## Minimum direct gap and density of crystals of two elements

The table below lists the minimum direct gap and density of 9 crystals of two elements, calculated with revPBE+D3 in SIESTA. The mean atomic mass is not a result of the calculations. It follows directly from the chemical formula.

```
crystal     structure  mean atomic mass (u)  minimum direct gap (eV)  density (g/cm³)
LiO          P6_3/mmc                 11.47                    2.110             2.38
Si3N4          P6_3/m                 20.04                    4.370             3.14
SiC       zinc blende                 20.05                    4.577             3.17
Li2Te    antifluorite                 47.16                    3.455             3.55
ZnS          wurtzite                 48.72                    2.649             4.12
La2O3           P-3m1                 65.16                    4.092             6.57
Sb2S3            R-3m                 67.94                    0.253             4.56
CdS       zinc blende                 72.23                    1.446             4.87
BaS         rock salt                 84.70                    2.598             4.24
```

A higher mean atomic mass mostly goes with a higher density in this table. An exception: BaS has a higher mean atomic mass than La2O3 (84.70 u and 65.16 u), but the density of BaS, 4.24 g/cm³, is lower than that of La2O3, 6.57 g/cm³. The volume per atom of BaS is 33.1 Å³, that of La2O3 is 16.5 Å³. This difference outweighs the heavier atoms of BaS, and so BaS is less dense than La2O3. The highest density in the table belongs to La2O3, with 6.57 g/cm³. The lowest belongs to LiO, with 2.38 g/cm³.